## Calculated values of elastic constant C33 and volume per atom for crystals of space group P3m1

The table lists the elastic constant C33 and volume per atom of 10 crystals of space group P3m1, calculated with PET-OMat-S in UPET.

\begin{tabular}{lrr}
\hline
crystal & C33 (GPa) & volume per atom (Å³) \\
\hline
Mg2SeS & 72.82 & 24.960 \\
MgCd2AsP & 83.77 & 21.910 \\
Cu2AuSn & 127.16 & 17.195 \\
AgGaS2 & 158.77 & 19.454 \\
Si3Sn2C & 160.01 & 21.277 \\
Al6CoNi3 & 274.80 & 13.768 \\
TaNbW & 306.63 & 18.037 \\
Co2NiCu & 323.98 & 11.049 \\
NbVN & 369.59 & 12.333 \\
NbMoN & 394.37 & 13.264 \\
\hline
\end{tabular}

In general, the volume per atom was smaller where the elastic constant C33 was higher. Si3Sn2C and Cu2AuSn went against this tendency. Si3Sn2C had the higher elastic constant C33 (160.01 GPa against 127.16 GPa), yet its volume per atom (21.277 Å³) was larger than that of Cu2AuSn (17.195 Å³). For the 3 entries that contain niobium, the mean elastic constant C33 came to 356.86 GPa. For the others it came to 171.62 GPa.